**Sheets that contain antimony compared by electron affinity, effective electron mass and band gap**

Calculations with r2SCAN+D3(BJ) in VASP give the electron affinity, effective electron mass and band gap of the 11 sheets that contain antimony collected in the table.

```json
[
  {"crystal": "SbPO4", "form": "single layer", "electron affinity (eV)": 1.96, "electron mass (mₑ)": 2.200, "band gap (eV)": 5.022},
  {"crystal": "Sb2S2O", "form": "2 layers", "electron affinity (eV)": 3.59, "electron mass (mₑ)": 0.931, "band gap (eV)": 1.867},
  {"crystal": "AgSbP2Se6", "form": "single layer", "electron affinity (eV)": 3.97, "electron mass (mₑ)": 0.528, "band gap (eV)": 1.630},
  {"crystal": "InSbS", "form": "single layer", "electron affinity (eV)": 3.39, "electron mass (mₑ)": 0.266, "band gap (eV)": 2.162},
  {"crystal": "Sb4Te5Se", "form": "single layer", "electron affinity (eV)": 4.25, "electron mass (mₑ)": 0.116, "band gap (eV)": 0.760},
  {"crystal": "Bi2Sb2Te5S", "form": "2 layers", "electron affinity (eV)": 4.43, "electron mass (mₑ)": 0.114, "band gap (eV)": 0.668},
  {"crystal": "BiSb3Te4Se2", "form": "single layer", "electron affinity (eV)": 4.28, "electron mass (mₑ)": 0.113, "band gap (eV)": 0.897},
  {"crystal": "BiSb5Te9", "form": "single layer", "electron affinity (eV)": 4.21, "electron mass (mₑ)": 0.111, "band gap (eV)": 0.924},
  {"crystal": "Bi3SbTe6", "form": "single layer", "electron affinity (eV)": 4.27, "electron mass (mₑ)": 0.110, "band gap (eV)": 1.143},
  {"crystal": "BiSb3Te6", "form": "2 layers", "electron affinity (eV)": 4.27, "electron mass (mₑ)": 0.103, "band gap (eV)": 0.675},
  {"crystal": "Sb2Te3", "form": "2 layers", "electron affinity (eV)": 4.22, "electron mass (mₑ)": 0.103, "band gap (eV)": 0.617}
]
```

As a rule, though not always, the crystals whose band gap is larger are those whose electron affinity is smaller. Compare BiSb3Te4Se2 with Sb2Te3. The band gap of BiSb3Te4Se2 is 0.897 eV, that of Sb2Te3 0.617 eV, and yet the electron affinity of BiSb3Te4Se2 (4.28 eV) is larger than that of Sb2Te3 (4.22 eV).